For each of 17 niobium-doped crystals, the workflow calculated the change in volume per atom, substitution energy and maximum gap near the Fermi level with PBEsol, using the unnamed code. The results are collected in the following table.

| crystal | crystal structure | defect | change in volume (%) | substitution energy (eV) | max. gap near the Fermi level (eV) |
|---|---|---|---|---|---|
| CaF2 | fluorite | Nb-doped, cell of 24 atoms | −1.47 | 7.516 | 6.2 |
| ZrO2 | P4_2/nmc | Nb-doped, cell of 24 atoms | −0.83 | 3.343 | 3.4 |
| Ba2ZrHfO6 | P4/mmm | Nb-doped, cell of 40 atoms | −0.78 | 2.808 | 3.0 |
| Zr2HfTiO8 | I-42m | Nb-doped, cell of 60 atoms | −0.39 | 3.357 | 2.9 |
| Zr3HfO8 | I-42m | Nb-doped, cell of 24 atoms | −0.28 | 3.363 | 3.3 |
| Ba4Ta2O9 | P6_3/m | Nb-doped, cell of 30 atoms | −0.08 | 0.567 | 4.0 |
| ScTaO4 | P2/c | Nb-doped, cell of 24 atoms | −0.06 | 0.645 | 3.8 |
| TiSiO4 | C2 | Nb-doped, cell of 36 atoms | 0.49 | 2.726 | 3.7 |
| Na2MoO4 | spinel | Nb-doped, cell of 56 atoms | 0.57 | 1.059 | 4.3 |
| HfTi3O8 | C222 | Nb-doped, cell of 36 atoms | 1.17 | 1.475 | 2.4 |
| AlN | wurtzite | Nb-doped, cell of 48 atoms | 1.30 | 3.991 | 2.9 |
| BiVO4 | I4_1/amd | Nb-doped, cell of 36 atoms | 1.59 | −0.183 | 2.3 |
| ScVO4 | I4_1/amd | Nb-doped, cell of 36 atoms | 1.79 | −0.059 | 2.7 |
| TiO2 | Pnma | Nb-doped, cell of 24 atoms | 2.72 | 1.694 | 2.8 |
| Ge3N4 | P31c | Nb-doped, cell of 28 atoms | 2.92 | 0.043 | 2.2 |
| Sr3V2O8 | R-3m | Nb-doped, cell of 26 atoms | 2.92 | 0.166 | 3.7 |
| GeO2 | P4_12_12 | Nb-doped, cell of 24 atoms | 8.50 | −1.415 | 3.4 |

Of the crystals in the table, Nb-doped CaF2 has the highest substitution energy, at 7.516 eV, and Nb-doped GeO2 the lowest substitution energy, at −1.415 eV. The two properties tend to move in opposite directions: where the change in volume per atom is larger, the substitution energy is usually lower. One exception is Nb-doped AlN compared with Nb-doped Ba4Ta2O9. Although the change in volume per atom of Nb-doped AlN is larger, at 1.30 % against −0.08 %, its substitution energy of 3.991 eV is higher than the 0.567 eV of Nb-doped Ba4Ta2O9. Each defect is neutral, and its energy is for atoms exchanged with the pure elements.